The table collects the calculated density, phonon-limited resistivity at 300 K and Fermi velocity of 8 crystals with the Heusler structure that contain molybdenum, obtained with r2SCAN as implemented in the unnamed plane-wave code.

```
crystal  density (g/cm³)  resistivity from phonons at 300 K (μΩ cm)  mean Fermi velocity (×10⁵ m/s)
Ti2AlMo             5.72                                       35.4                             3.3
Ti2CuMo             7.13                                       17.5                             3.7
TiTaMo2            10.79                                       14.4                             5.0
ZrNbMo2             8.92                                       12.9                             5.4
Ti2NiMo             7.24                                       12.2                             3.5
Ti2RuMo             8.11                                       10.8                             4.9
TaW2Mo             16.47                                        5.2                             8.1
TaWMo2             14.30                                        4.7                             7.5
```

Crystals with a higher density tend to have a higher Fermi velocity as well. Counter to the trend, TiTaMo2 shows a Fermi velocity of 5.0 ×10⁵ m/s, which is lower than the 5.4 ×10⁵ m/s found for ZrNbMo2, even though TiTaMo2 has the higher density (10.79 g/cm³ against 8.92 g/cm³). A mean density of 13.85 g/cm³ is obtained for the 3 crystals that contain tantalum, and one of 7.42 g/cm³ for the rest. The density is highest for TaW2Mo (16.47 g/cm³) and lowest for Ti2AlMo (5.72 g/cm³).